## Table of formation energy and net spin moment per atom outside the frozen 4f shells for crystals that contain thulium

For 10 crystals that contain thulium, the formation energy and net spin moment per atom outside the frozen 4f shells were calculated with PBE using VASP 6.6.1. The values are given below. The column with the mean atomic mass is derived from the formula, not from the calculated results.

\begin{tabular}{lrrr}
\hline
crystal & formation energy (eV/atom) & net moment per atom, without frozen 4f (μB) & mean atomic mass (u) \\
\hline
Tm2Mn2In (P4/mbm) & -0.06 & 1.0 & 112.51 \\
Tm5Cr2Si2 (Cmce) & -0.12 & 0.0 & 111.65 \\
TmVRh (Pnma) & -0.41 & 0.0 & 107.59 \\
TmNiP (P6\_3/mmc) & -1.23 & 0.0 & 86.20 \\
HoTmMnB2 (Pnma) & -0.10 & 0.1 & 82.08 \\
PrTmFe10 (Pmmm) & 0.00 & 1.6 & 72.36 \\
Tm3Mn2Ni11C2 (Cmmm) & -0.28 & 0.0 & 71.46 \\
TmMnCu12 (Fm-3c) & 0.00 & 0.2 & 70.46 \\
TmAl4Ni (Cmcm) & -0.54 & 0.0 & 55.93 \\
TmAl8Fe4 (I4/mmm) & -0.43 & 0.4 & 46.78 \\
\hline
\end{tabular}

A mean net spin moment per atom outside the frozen 4f shells of 0.0 μB is obtained for the 3 crystals that contain nickel, compared with 0.5 μB for the others. Formation energy and net spin moment per atom outside the frozen 4f shells follow each other loosely: the crystals with a higher formation energy are mostly those with a larger net spin moment per atom outside the frozen 4f shells. An exception is found for Tm5Cr2Si2 and TmAl8Fe4: Tm5Cr2Si2 has the higher formation energy of the two (-0.12 eV/atom against -0.43 eV/atom), yet its net spin moment per atom outside the frozen 4f shells is smaller (0.0 μB against 0.4 μB).